For 9 films that contain oxygen, the minimum direct gap and surface energy were computed with WC using SIESTA, and the results are given in the table.

| crystal | crystal structure | film | minimum direct gap (eV) | surface energy (J/m²) |
|---|---|---|---|---|
| WPbO4(001) | I4_1/a | 11.9 Å | 3.0 | 0.3 |
| Ag2O(111) | Pn-3m | 5.4 Å | 0.7 | 0.7 |
| PbCO3(010) | Pnma | 10.3 Å | 3.2 | 0.5 |
| Sr2SnO4(110) | Cmce | 5.2 Å | 2.2 | 1.2 |
| TiO2(100) | rutile | 13.9 Å | 2.1 | 0.9 |
| NbBO4(110) | I4_1/amd | 8.7 Å | 2.6 | 1.6 |
| CO2(001) | P4_12_12 | 4.2 Å | 5.0 | −0.3 |
| HfTiO4(100) | I-4m2 | 7.8 Å | 3.3 | 0.8 |
| K2HBrO(100) | P2_1/m | 12.6 Å | 3.7 | 0.2 |

Among these crystals, CO2(001) shows the largest minimum direct gap (5.0 eV), while Ag2O(111) shows the smallest (0.7 eV). In most cases, a crystal with a higher surface energy than another has the smaller minimum direct gap of the two. The tendency does not hold for NbBO4(110) and Ag2O(111): NbBO4(110) has the higher surface energy of the two, 1.6 J/m² against 0.7 J/m², but its minimum direct gap, 2.6 eV, is larger than that of Ag2O(111), 0.7 eV.